### Calculated formation energy and density for crystals of space group Cm that contain phosphorus

Calculated values of formation energy and density follow for 14 crystals of space group Cm that contain phosphorus. Method: WC. Program: SIESTA 5.4.2. The calculations do not give the mean atomic mass. The formula fixes it.

```
crystal,formation energy (eV/atom),mean atomic mass (u),density (g/cm³)
GaIn5Sb5P,-0.074,107.0,5.48
GaIn5Sb4AsP,-0.097,103.1,5.47
GaIn5Sb2As3P,-0.148,95.3,5.41
GaIn5As5P,-0.213,87.5,5.33
TaNbP2,-1.057,84.0,8.92
Ga5InSb3AsP2,-0.187,80.5,5.15
AlGa4InAs5P,-0.331,68.9,4.84
AlGa3As3P,-0.382,61.5,4.52
AlGa7As5P3,-0.365,61.4,4.60
Al5Sb3AsP,-0.277,60.6,3.84
Al5InAs5P,-0.439,54.6,3.83
Al5SbAs3P,-0.419,51.2,3.58
Al3Ga3AsP5,-0.481,43.3,3.42
AlGa3P2N2,-0.385,40.8,4.29
```

Sorting by density roughly sorts by mean atomic mass too. A higher density mostly means a higher mean atomic mass. TaNbP2 and GaIn5Sb4AsP do not fit. With 8.92 g/cm³ against 5.47 g/cm³, TaNbP2 has the higher density. Its mean atomic mass, 84.0 u, is nonetheless lower than that of GaIn5Sb4AsP, 103.1 u. The volume per atom of GaIn5Sb4AsP is 31.3 Å³. For TaNbP2 it is 15.6 Å³. This is why GaIn5Sb4AsP is less dense, even with heavier atoms. Density equals mean atomic mass divided by volume per atom. For crystals that contain aluminium (8 of them), the average density is 4.12 g/cm³. For the others it is 5.96 g/cm³.